# A survey of volume per atom, bulk modulus, effective hole mass and density in crystals of space group P3m1

The table below lists the volume per atom, bulk modulus, effective hole mass and density of 9 crystals of space group P3m1, all calculated with PBE+D3(BJ) in VASP 6.6.1.

```
crystal     volume per atom (Å³)  bulk modulus (GPa)  hole mass (mₑ)  density (g/cm³)
Al2SeS                    22.934                32.6             0.5             2.99
ZnSiN2                    10.496               179.9             0.6             4.80
In4SeS3                   27.122                29.2             0.2             4.86
In2SeS                    27.700                28.0             0.2             5.11
Ga4Te3S                   27.778                29.4             0.3             5.18
GaIn3Se4                  28.206                27.4             0.1             5.37
LaGaTe3                   34.477                31.9             0.5             5.70
HfSn3Se6S2                24.587                35.0             0.5             6.04
Hf2SeS3                   22.181                39.4             0.3             6.64
```

The effective hole mass and the bulk modulus broadly go together: where the effective hole mass is larger, the bulk modulus is usually higher as well. A counterexample is provided by LaGaTe3 and Hf2SeS3. With an effective hole mass of 0.5 mₑ, LaGaTe3 lies above Hf2SeS3 at 0.3 mₑ, but its bulk modulus, at 31.9 GPa, is lower than the 39.4 GPa found for Hf2SeS3.

The 6 crystals that contain selenium have a mean bulk modulus of 31.9 GPa, the others one of 80.4 GPa. The bulk modulus is highest for ZnSiN2 (179.9 GPa) and lowest for GaIn3Se4 (27.4 GPa).